For 12 crystals of space group Pmmm I ran PBE calculations in the unnamed plane-wave code. The table shows the resulting density and volume per atom. The mean atomic mass isn't a calculated result. It follows directly from the formula.

\begin{tabular}{lrrr}
\hline
crystal & mean atomic mass (u) & density (g/cm³) & volume per atom (Å³) \\
\hline
CsBe3Ag & 53.6 & 2.30 & 38.6 \\
In & 114.8 & 5.71 & 33.4 \\
Si3As2 & 46.8 & 2.41 & 32.3 \\
Ga3Sb & 82.7 & 5.03 & 27.3 \\
Hf4Ta & 179.0 & 11.81 & 25.2 \\
RbP2 & 49.1 & 3.37 & 24.2 \\
ZnSi3N & 32.7 & 2.92 & 18.6 \\
TiSi2 & 34.7 & 3.36 & 17.1 \\
Si & 28.1 & 2.84 & 16.4 \\
SnO3 & 41.7 & 4.98 & 13.9 \\
MgCd3O4 & 53.2 & 6.96 & 12.7 \\
AlCu5 & 57.5 & 7.69 & 12.4 \\
\hline
\end{tabular}

- Crystals with a higher mean atomic mass mostly have a higher density as well, though not in every case.
- I'd point to CsBe3Ag and TiSi2 as one exception. The mean atomic mass is 53.6 u for CsBe3Ag and 34.7 u for TiSi2, while the density is 2.30 g/cm³ for CsBe3Ag and 3.36 g/cm³ for TiSi2, so the density of CsBe3Ag is lower despite its higher mean atomic mass.
- The volume per atom explains it. For CsBe3Ag it is 38.6 Å³, compared with 17.1 Å³ for TiSi2, and that more than makes up for the heavier atoms of CsBe3Ag.
- Averaged over the 4 crystals that contain silicon, the density is 2.88 g/cm³. For the rest it is 5.98 g/cm³.
- Hf4Ta has the highest density in the table at 11.81 g/cm³, and CsBe3Ag has the lowest density at 2.30 g/cm³.
- With a mean atomic mass of 53.6 u for CsBe3Ag and 53.2 u for MgCd3O4, the two are close, yet the density comes out at 2.30 g/cm³ and 6.96 g/cm³.